Let's look at 11 crystals that contain arsenic. We use GPAW 26.7.0 with WC to calculate their effective hole masses, and the table sums them up. We don't relax the structures in these runs. That step uses PBE, a different method, and happens first. Unlike the other columns, the mean atomic mass follows from the formula rather than from the calculations.

| crystal | structure | mean atomic mass (u) | hole mass (mₑ) |
|---|---|---|---|
| Al8As5P3 | Cm | 42.7 | 0.26 |
| AlB4SbAs4 | Cm | 49.2 | 0.24 |
| Al4SbAs2P | Cm | 51.3 | 0.23 |
| Al3GaB2As6 | Cm | 51.8 | 0.20 |
| Ga5AsP4 | Cm | 54.7 | 0.16 |
| HgSbAsO6 | P312 | 54.8 | 1.00 |
| AlGaBAs3 | C222_1 | 55.4 | 0.18 |
| Al5GaIn6As2P10 | P1 | 56.4 | 0.20 |
| Ga2InAsP2 | I-4m2 | 65.2 | 0.09 |
| Al3In3As4P2 | C222 | 65.6 | 0.13 |
| Al2InSbAs2 | Cm | 73.4 | 0.11 |

Of all these crystals, Ga2InAsP2 shows the smallest effective hole mass at 0.09 mₑ, while HgSbAsO6 reaches 1.00 mₑ, the largest effective hole mass here. When the effective hole mass goes up, the mean atomic mass mostly goes down.

Take HgSbAsO6 and Al4SbAs2P. The effective hole mass of HgSbAsO6 is larger, 1.00 mₑ against 0.23 mₑ, but its mean atomic mass, 54.8 u, is higher than that of Al4SbAs2P, 51.3 u. Among these crystals, 8 contain aluminium. Their effective hole mass averages 0.19 mₑ, compared with 0.42 mₑ for the others.